# Calculated minimum direct gap and ionisation energy of single layers

Here we have calculated the minimum direct gap and ionisation energy for 12 single layers, using HSE06 as the method and Quantum ESPRESSO 7.5 as the program, and collected the results in a table. The geometry of each crystal was taken from a previous relaxation, which used PBEsol as its method.

\begin{tabular}{lrr}
\hline
crystal & minimum direct gap (eV) & ionisation energy (eV) \\
\hline
LiBrO4 & 5.73 & 9.616 \\
CdI2 & 3.73 & 7.144 \\
NaAlI4 & 2.79 & 6.416 \\
BePO3 & 5.38 & 7.641 \\
MgI2 & 5.28 & 7.285 \\
AlN & 4.80 & 6.053 \\
LiBr & 6.58 & 8.122 \\
CaMg2Br6 & 5.89 & 8.165 \\
AgBr & 2.95 & 7.158 \\
CaMg2I6 & 4.69 & 7.002 \\
CuBr & 3.21 & 6.311 \\
AuBr & 1.33 & 6.594 \\
\hline
\end{tabular}

Of all the crystals listed, LiBrO4 has the highest ionisation energy (9.616 eV) and AlN the lowest (6.053 eV). The minimum direct gap and the ionisation energy generally go up together here: where the minimum direct gap is larger, the ionisation energy is usually higher too. An exception can be found in AlN and AgBr. With 4.80 eV, AlN has a larger minimum direct gap than AgBr with 2.95 eV, yet its ionisation energy (6.053 eV) is lower than the ionisation energy of AgBr (7.158 eV).